In the table, calculated values of the band gap, effective hole mass and effective electron mass are given for 11 crystals of space group Amm2. The calculations were performed with VASP 6.6.1 at the r2SCAN level. The mean atomic mass is not a result of the calculations but follows directly from the chemical formula.

| crystal | band gap (eV) | hole mass (mₑ) | mean atomic mass (u) | electron mass (mₑ) |
|---|---|---|---|---|
| KYZr2O6 | 4.2 | 1.65 | 41 | 1.1 |
| ScTaSn2O6 | 2.7 | 0.60 | 56 | 0.4 |
| Na4SeS | 2.2 | 0.56 | 34 | 0.2 |
| KScSn2O6 | 2.1 | 1.58 | 42 | 0.3 |
| Cs2AgAuO2 | 1.7 | 0.64 | 100 | 0.9 |
| NaLiTa2S6 | 1.7 | 1.14 | 58 | 0.8 |
| ScInN2 | 1.2 | 0.68 | 47 | 0.4 |
| La2TiFeO6 | 1.2 | 4.10 | 48 | 0.8 |
| Li6SbAs | 0.9 | 0.48 | 30 | 0.3 |
| In4AsP3 | 0.7 | 0.15 | 78 | 0.1 |
| Sc6Al3GaN10 | 0.7 | 0.34 | 28 | 0.3 |

The effective hole mass and the effective electron mass are found to rise together in most cases. Not every pair fits. For KScSn2O6 the effective hole mass is 1.58 mₑ and the effective electron mass is 0.3 mₑ. For Cs2AgAuO2 they are 0.64 mₑ and 0.9 mₑ. The effective electron mass of KScSn2O6 is smaller, although its effective hole mass is larger.